Crystals of three elements, calculated density and volume per atom

Calculated values (CHGNet 0.3.0, the chgnet package) of the density and volume per atom are listed for 11 crystals of three elements. Unlike the other columns, the mean atomic mass is not a result of the calculations but of the formula.

```json
[
  {"crystal": "AlGa2N3", "structure": "Immm", "mean atomic mass (u)": 35, "density (g/cm³)": 6.1, "volume per atom (Å³)": 9.43},
  {"crystal": "TiGe3O8", "structure": "C2/m", "mean atomic mass (u)": 33, "density (g/cm³)": 5.5, "volume per atom (Å³)": 9.98},
  {"crystal": "NaHO", "structure": "Cmcm", "mean atomic mass (u)": 13, "density (g/cm³)": 2.0, "volume per atom (Å³)": 11.28},
  {"crystal": "SiSn3O8", "structure": "P2/m", "mean atomic mass (u)": 43, "density (g/cm³)": 6.2, "volume per atom (Å³)": 11.37},
  {"crystal": "SrVO3", "structure": "cubic perovskite", "mean atomic mass (u)": 37, "density (g/cm³)": 5.2, "volume per atom (Å³)": 11.92},
  {"crystal": "La2Ti2O7", "structure": "Fd-3m", "mean atomic mass (u)": 44, "density (g/cm³)": 5.6, "volume per atom (Å³)": 13.10},
  {"crystal": "CrSnF6", "structure": "R-3", "mean atomic mass (u)": 36, "density (g/cm³)": 4.1, "volume per atom (Å³)": 14.46},
  {"crystal": "LaFeNi4", "structure": "P-6m2", "mean atomic mass (u)": 72, "density (g/cm³)": 8.2, "volume per atom (Å³)": 14.54},
  {"crystal": "SrCu2O2", "structure": "I4_1/amd", "mean atomic mass (u)": 49, "density (g/cm³)": 5.5, "volume per atom (Å³)": 14.95},
  {"crystal": "Sr3TeO6", "structure": "R-3", "mean atomic mass (u)": 49, "density (g/cm³)": 5.2, "volume per atom (Å³)": 15.51},
  {"crystal": "In2SbP", "structure": "R3m", "mean atomic mass (u)": 96, "density (g/cm³)": 5.2, "volume per atom (Å³)": 30.68}
]
```

The volume per atom is largest for In2SbP (30.68 Å³) and smallest for AlGa2N3 (9.43 Å³). Volume per atom and mean atomic mass mostly rise together: a larger volume per atom usually means a higher mean atomic mass. Counterexample: NaHO and AlGa2N3. Volume per atom: 11.28 Å³ and 9.43 Å³. Mean atomic mass: 13 u and 35 u. So NaHO has the larger volume per atom and yet the lower mean atomic mass. Similar volume per atom, different mean atomic mass: CrSnF6 has 14.46 Å³ and 36 u, LaFeNi4 has 14.54 Å³ and 72 u.